What follows are calculated minimum direct gaps for 8 crystals that contain caesium. I did the calculations in PySCF 2.15.1 at the PBEsol level. The atomic positions and cells were taken from a prior r2SCAN relaxation. I added the mean atomic mass for comparison, but it comes straight from the formula rather than from the calculations.

```
crystal,structure,mean atomic mass (u),minimum direct gap (eV)
CsAu3Se2,P-3m1,146.96,2.156
CsPbI3,P4/mbm,144.16,1.122
CsAu3S2,P-3m1,131.32,2.188
CsI,rock salt,129.91,3.710
CsBr,rock salt,106.41,4.288
Cs2TeBr6,Fm-3m,96.98,2.272
Cs2Sn2Br3Cl3,Pmm2,84.93,0.787
Cs2PtCl6,Fm-3m,74.84,1.923
```

The spread in minimum direct gap is set by CsBr, at 4.288 eV, and Cs2Sn2Br3Cl3, at 0.787 eV. I can't find any clear relation between minimum direct gap and mean atomic mass in this table.